## Table of mean nearest-neighbour distance, band gap and ionisation energy for films that contain gallium

For 16 films that contain gallium I give here the mean nearest-neighbour distance, band gap and ionisation energy. The values come from my own calculations with PBEsol, run in Quantum ESPRESSO.

| crystal | crystal structure | film | mean nearest-neighbour distance (Å) | band gap (eV) | ionisation energy (eV) |
|---|---|---|---|---|---|
| LiGaO2(100) | Pna2_1 | 10.8 Å | 1.825 | 2.0 | 5.7 |
| Al2GaN3(100) | Cmc2_1 | 9.4 Å | 1.853 | 2.6 | 5.9 |
| AlGaO3(11-20) | R-3 | 9.8 Å | 1.854 | 2.4 | 7.1 |
| Al2GaInN4(010) | Cm | 6.4 Å | 1.874 | 1.6 | 5.7 |
| Ga2O3(0001) | R-3c | 13.4 Å | 1.896 | 2.8 | 6.9 |
| ScGa2InO6(10-10) | P-3m1 | 5.7 Å | 1.942 | 2.1 | 6.7 |
| GaIn2N3(110) | – | 11 Å, Ga at the surface | 2.034 | 0.4 | 5.6 |
| GaInSbN(11-20) | P3m1 | 3.9 Å | 2.084 | 1.4 | 5.0 |
| Al3Ga2P4N(010) | Cm | 3.7 Å | 2.104 | 2.3 | 5.9 |
| AlGaInP3(11-20) | P3m1 | 7.9 Å | 2.365 | 1.3 | 5.5 |
| AlGa3As2P2(010) | Cm | 5.9 Å | 2.369 | 0.2 | 5.3 |
| Ga5As3P2(100) | Imm2 | 5.9 Å | 2.378 | 0.2 | 5.2 |
| AlGaIn2P4(010) | Cm | 8.0 Å | 2.380 | 1.7 | 5.5 |
| AlGa4As5(11-20) | R3m | 4.0 Å | 2.396 | 1.6 | 5.3 |
| Ga2In2SbAs3(010) | Cm | 4.2 Å | 2.490 | 1.4 | 5.1 |
| GaInSbAs(11-20) | P3m1 | 6.5 Å | 2.536 | 0.7 | 5.0 |

I find the largest mean nearest-neighbour distance for GaInSbAs(11-20) and the smallest for LiGaO2(100), at 2.536 Å and 1.825 Å respectively. A higher ionisation energy mostly goes with a smaller mean nearest-neighbour distance in this table. Compare AlGaIn2P4(010) and GaInSbN(11-20). Although the ionisation energy of AlGaIn2P4(010) (5.5 eV) is higher than that of GaInSbN(11-20) (5.0 eV), the mean nearest-neighbour distance of AlGaIn2P4(010) (2.380 Å) is larger than that of GaInSbN(11-20) (2.084 Å). Likewise, Ga2O3(0001) runs against the tendency when set beside LiGaO2(100): its ionisation energy is higher (6.9 eV against 5.7 eV), while its mean nearest-neighbour distance is larger (1.896 Å against 1.825 Å).